Band gap, surface energy, ionisation energy and electron affinity of films with (100) faces

The band gap, surface energy, ionisation energy and electron affinity of 16 films with (100) faces, calculated at the PBEsol level with VASP, are listed in the table.

```
crystal        crystal structure    film  band gap (eV)  surface energy (J/m²)  ionisation energy (eV)  electron affinity (eV)
In3SbAs2(100)              I-4m2   6.6 Å           0.16                   0.52                     4.7                    4.54
Al2GaAs3(100)              I-4m2   6.0 Å           0.21                   0.82                     5.3                    5.05
ScTaO4(100)                 Cmmm  10.0 Å           0.23                   2.25                     6.3                    6.10
Sc2InN3(100)                C2/m   9.6 Å           0.23                   2.20                     4.1                    3.87
Sc2GeTe4(100)              I-4m2  11.7 Å           0.46                   0.30                     4.8                    4.39
Ga3SbAs2(100)               Imm2   8.3 Å           0.79                   0.61                     4.8                    4.02
CsNa3O2(100)                C2/m   6.7 Å           1.03                   0.22                     2.4                    1.40
Zn2HgSe3(100)               Imm2   6.1 Å           1.41                   0.35                     5.6                    4.15
MgCd4Se5(100)              I-4m2   6.4 Å           1.57                   0.40                     5.6                    4.07
Al3As2P(100)               I-4m2   4.0 Å           1.89                   0.71                     5.7                    3.82
Mg4HgTe5(100)                I-4   5.1 Å           1.92                   0.46                     5.6                    3.68
HfTiO4(100)                 C2/m  10.0 Å           2.00                   1.27                     6.1                    4.06
TaNbO5(100)               Pmn2_1   9.6 Å           2.11                   0.80                     6.2                    4.09
ZrHfO4(100)                I-4m2   6.0 Å           3.62                   1.06                     6.5                    2.89
Sc2O3(100)                  C2/m  11.3 Å           3.70                   1.00                     6.5                    2.82
LiTaO3(100)                 Cmcm   6.6 Å           4.25                   0.14                     7.9                    3.65
```

- Among the crystals listed, LiTaO3(100) exhibits the highest ionisation energy, at 7.9 eV, while CsNa3O2(100) exhibits the lowest, at 2.4 eV.
- Crystals with a higher ionisation energy tend to show a larger band gap as well.
- This tendency is not followed by Al2GaAs3(100) and CsNa3O2(100). Although the ionisation energy of Al2GaAs3(100) is higher (5.3 eV against 2.4 eV), its band gap of 0.21 eV is smaller than the 1.03 eV of CsNa3O2(100).
- For the 3 crystals that contain tantalum, the ionisation energy averages 6.8 eV, against 5.2 eV for all other entries.
- Although the ionisation energies of ScTaO4(100) and TaNbO5(100) are almost equal, at 6.3 eV and 6.2 eV, their band gaps differ markedly, at 0.23 eV and 2.11 eV.